Results for crystals that contain indium: band gap, density and volume per atom

Below are the band gap, density and volume per atom of 10 crystals that contain indium. They were calculated, not measured. The method was PBE, and the program was ABINIT. Mean atomic masses come from the formulas alone. No calculation was needed for them. With PBE, volumes are usually slightly overestimated. This makes densities slightly too low.

| crystal | structure | band gap (eV) | density (g/cm³) | volume per atom (Å³) | mean atomic mass (u) |
|---|---|---|---|---|---|
| GaIn3As2P2 | Cm | 0.000 | 4.910 | 26.46 | 78.25 |
| Al2GaInN4 | Pm | 1.565 | 5.024 | 12.17 | 36.82 |
| Ga3InAsN3 | P3m1 | 0.000 | 5.901 | 15.51 | 55.12 |
| Sc3InN4 | P-43m | 2.164 | 4.241 | 14.96 | 38.21 |
| Ga2InBN4 | P3m1 | 0.883 | 5.861 | 11.37 | 40.14 |
| InAu3 | Cu3Au type | 0.000 | 15.455 | 18.96 | 176.43 |
| ScInN2 | P4/mmm | 0.393 | 6.320 | 12.33 | 46.95 |
| In2Te2S | Cm | 0.000 | 4.954 | 34.65 | 103.38 |
| GaInAs2 | P3m1 | 0.000 | 5.202 | 26.68 | 83.60 |
| In2PN | P-4m2 | 0.000 | 5.456 | 20.89 | 68.66 |

The table shows a tendency. A higher mean atomic mass usually comes with a larger volume per atom. InAu3 and GaIn3As2P2 go against this tendency. InAu3 has the higher mean atomic mass, 176.43 u against 78.25 u. Yet its volume per atom is smaller, 18.96 Å³ against 26.46 Å³.